## Computed values of elastic constant C11, elastic constant C44 and elastic constant C13 for crystals of three elements

The table lists the elastic constant C11, elastic constant C44 and elastic constant C13 of 13 crystals of three elements, as calculated with PBE in VASP 6.6.1.

```
crystal            C11 (GPa)  C44 (GPa)  C13 (GPa)
Al2GaN3 (P3m1)         375.3       97.6         75
TiSi3C4 (P3m1)         403.5       45.9         76
Y2PN (P4/mmm)          206.6       68.1         44
NaAgS (I4/mmm)          29.8        1.2         10
AlIn2As3 (I-4m2)        99.9       37.5         41
BaAgBi (P6_3/mmc)       79.2       18.5         16
AlInAs2 (P3m1)         100.7       25.4         28
Zn2SeS (P-4m2)         111.9       40.7         51
WMoN2 (P3m1)           347.6       50.4        233
ZnCdSe2 (P-4m2)         81.2       27.3         42
Ga2InSb3 (P6_3mc)       72.8       19.5         20
Sc5AlN6 (P31m)         229.8      128.5        103
ZnCdTe2 (I-42d)         54.9       23.4         32
```

On the whole, a higher elastic constant C13 goes together with a higher elastic constant C44 in this table. One exception concerns TiSi3C4 and Y2PN. The elastic constant C13 is higher for TiSi3C4 (76 GPa) than for Y2PN (44 GPa), while the elastic constant C44 of TiSi3C4, at 45.9 GPa, is lower than that of Y2PN, at 68.1 GPa. Averaged over the 4 crystals that contain nitrogen, the elastic constant C44 is 86.1 GPa. For the remaining crystals the mean is 26.6 GPa.